Calculations with PBEsol in VASP gave the refractive index and density of the 13 crystals that contain sulfur listed here.

| crystal | long-wavelength refractive index | density (g/cm³) |
|---|---|---|
| Ag6AsPS6 (R3) | 3.040 | 5.52 |
| ZnPbS2 (P-4m2) | 2.816 | 5.41 |
| TaCu3S4 (P-43m) | 2.529 | 5.17 |
| Mg7ZnS8 (Cmmm) | 2.432 | 2.97 |
| Na3YIn2S6 (C2/m) | 2.426 | 3.78 |
| BaS2 (C2/c) | 2.349 | 3.95 |
| MgCdS2 (Cm) | 2.243 | 3.53 |
| K4Li4Te3S (I4mm) | 2.099 | 3.04 |
| K2Li2TeS (Imma) | 2.048 | 2.75 |
| CuAg2C3S3N3 (Cm) | 2.042 | 3.18 |
| Na3BS3 (C2/c) | 1.952 | 2.06 |
| BaS (zinc blende) | 1.942 | 3.37 |
| KPH2SO3 (Cm) | 1.672 | 2.23 |

A higher density generally went together with a higher refractive index. MgCdS2 and Mg7ZnS8 did not follow this tendency. MgCdS2 had the higher density of the two (3.53 g/cm³ against 2.97 g/cm³), but its refractive index of 2.243 was lower than the 2.432 of Mg7ZnS8. Another exception was found for BaS and K2Li2TeS. The density of BaS, 3.37 g/cm³, was higher than that of K2Li2TeS, 2.75 g/cm³, but the refractive index of BaS, 1.942, was lower than that of K2Li2TeS, 2.048. Ag6AsPS6 had the highest density in the table (5.52 g/cm³), and Na3BS3 had the lowest density (2.06 g/cm³).